Calculated values of electron affinity, minimum direct gap and ionisation energy are given below for 9 films with (11-20) faces. All calculations used HSE06 and were run in the unnamed plane-wave code. The geometries used here are those obtained from an earlier relaxation with PBEsol.

```
crystal           crystal structure             film  electron affinity (eV)  minimum direct gap (eV)  ionisation energy (eV)
MgPbO3(11-20)                   R3c            5.4 Å                   5.739                     2.09                    7.79
GaIn3N4(11-20)                  R3m            8.6 Å                   4.430                     1.37                    5.78
GaIn3AsN3(11-20)               P3m1            7.1 Å                   4.394                     0.47                    4.60
CdHgTeS(11-20)                  R3m            6.5 Å                   4.046                     1.79                    5.84
Al2GaSb3(11-20)                P3m1            4.3 Å                   3.532                     1.97                    5.41
ZnHgSeS(11-20)                 P3m1            4.0 Å                   3.480                     2.94                    6.42
Hg2TeSe(11-20)                 P3m1            4.5 Å                   3.476                     2.23                    5.71
CdPbSeS(11-20)                  R3m            4.2 Å                   3.140                     2.51                    5.65
Si2Ge(11-20)                   P3m1  5.8 Å, H-capped                   3.028                     2.16                    5.18
```

A larger electron affinity tends to go with a smaller minimum direct gap, although not in every case. ZnHgSeS(11-20) and Si2Ge(11-20) are an exception: the electron affinity of ZnHgSeS(11-20) is larger (3.480 eV against 3.028 eV), but its minimum direct gap of 2.94 eV is larger than that of Si2Ge(11-20) (2.16 eV). Splitting the table, the 3 crystals that contain selenium give a mean electron affinity of 3.365 eV and the others 4.195 eV. For electron affinity, the extremes are MgPbO3(11-20) at 5.739 eV and Si2Ge(11-20) at 3.028 eV, the former being the largest and the latter the smallest in the table.